The table lists the Poisson's ratio, transverse speed of sound and shear modulus of 11 crystals that contain cadmium, calculated with PET-OMat-S in UPET. The formula alone sets the mean atomic mass, so this column is not a calculated result.

```json
[
  {"crystal": "MgCd3Cu2O6 (P31m)", "Poisson's ratio": 0.41, "transverse speed of sound (km/s)": 1.813, "shear modulus (GPa)": 18.5, "mean atomic mass (u)": 49},
  {"crystal": "ZnCd2HgSe2S2 (Pm)", "Poisson's ratio": 0.34, "transverse speed of sound (km/s)": 1.800, "shear modulus (GPa)": 18.0, "mean atomic mass (u)": 89},
  {"crystal": "Be4CdSe5 (I-4m2)", "Poisson's ratio": 0.25, "transverse speed of sound (km/s)": 2.894, "shear modulus (GPa)": 38.8, "mean atomic mass (u)": 54},
  {"crystal": "CdSnP2 (P3m1)", "Poisson's ratio": 0.31, "transverse speed of sound (km/s)": 2.185, "shear modulus (GPa)": 21.8, "mean atomic mass (u)": 73},
  {"crystal": "MgCdCu2O4 (R3m)", "Poisson's ratio": 0.40, "transverse speed of sound (km/s)": 2.168, "shear modulus (GPa)": 24.7, "mean atomic mass (u)": 41},
  {"crystal": "Zn2Cd2SeS3 (Fmm2)", "Poisson's ratio": 0.32, "transverse speed of sound (km/s)": 2.261, "shear modulus (GPa)": 23.6, "mean atomic mass (u)": 66},
  {"crystal": "ZnCdHgSe3 (C222_1)", "Poisson's ratio": 0.33, "transverse speed of sound (km/s)": 1.730, "shear modulus (GPa)": 18.2, "mean atomic mass (u)": 103},
  {"crystal": "MnZn3Cd2O6 (P3m1)", "Poisson's ratio": 0.37, "transverse speed of sound (km/s)": 2.365, "shear modulus (GPa)": 31.2, "mean atomic mass (u)": 48},
  {"crystal": "ErYGaCd (F-43m)", "Poisson's ratio": 0.29, "transverse speed of sound (km/s)": 1.966, "shear modulus (GPa)": 29.1, "mean atomic mass (u)": 110},
  {"crystal": "Cr2CdSe4 (spinel)", "Poisson's ratio": 0.34, "transverse speed of sound (km/s)": 2.078, "shear modulus (GPa)": 23.8, "mean atomic mass (u)": 76},
  {"crystal": "Be4CdSe4S (Imm2)", "Poisson's ratio": 0.25, "transverse speed of sound (km/s)": 3.055, "shear modulus (GPa)": 40.8, "mean atomic mass (u)": 50}
]
```

- Crystals with a higher shear modulus mostly have a higher transverse speed of sound as well.
- Compare ErYGaCd and CdSnP2. The shear modulus of ErYGaCd is higher, 29.1 GPa against 21.8 GPa, yet its transverse speed of sound of 1.966 km/s is lower than the 2.185 km/s of CdSnP2.
- The transverse speed of sound ranges from 1.730 km/s for ZnCdHgSe3 up to 3.055 km/s for Be4CdSe4S.

These calculations do not establish that every crystal here can be made. Some exist only on paper.